Given: the minimum direct gap, effective electron mass and mean nearest-neighbour distance of 11 crystals that contain gallium, as calculated with MS2 in GPAW.

| crystal | structure | minimum direct gap (eV) | electron mass (mₑ) | mean nearest-neighbour distance (Å) |
|---|---|---|---|---|
| AlGaAg2Te4 | I-4 | 1.037 | 0.10 | 2.659 |
| GaSb | zinc blende | 0.424 | 0.03 | 2.646 |
| Cs2AlGaS4 | C2 | 3.776 | 0.43 | 2.622 |
| Al2GaAs3 | P3m1 | 1.568 | 0.11 | 2.460 |
| GaCuS2 | P6_3/mmc | 0.926 | 0.30 | 2.221 |
| SrGaSiH | P3m1 | 1.516 | 0.28 | 2.126 |
| Ga4SeC2S | I-4 | 1.667 | 0.26 | 2.123 |
| GaN | zinc blende | 1.597 | 0.13 | 1.974 |
| Be2GaN2Cl | P-6m2 | 1.442 | 0.69 | 1.905 |
| GaBN2 | P3m1 | 3.130 | 0.34 | 1.656 |
| GaBN2 | R3m | 3.144 | 0.44 | 1.653 |

The effective electron mass ranges from 0.03 mₑ for GaSb to 0.69 mₑ for Be2GaN2Cl. Where the mean nearest-neighbour distance is larger, the effective electron mass tends to be smaller. An exception: Cs2AlGaS4 has a larger mean nearest-neighbour distance than GaN (2.622 Å against 1.974 Å), and still its effective electron mass of 0.43 mₑ is larger than that of GaN, 0.13 mₑ. Those that contain nitrogen, 4 in all, average 0.40 mₑ in effective electron mass. The remaining crystals average 0.22 mₑ.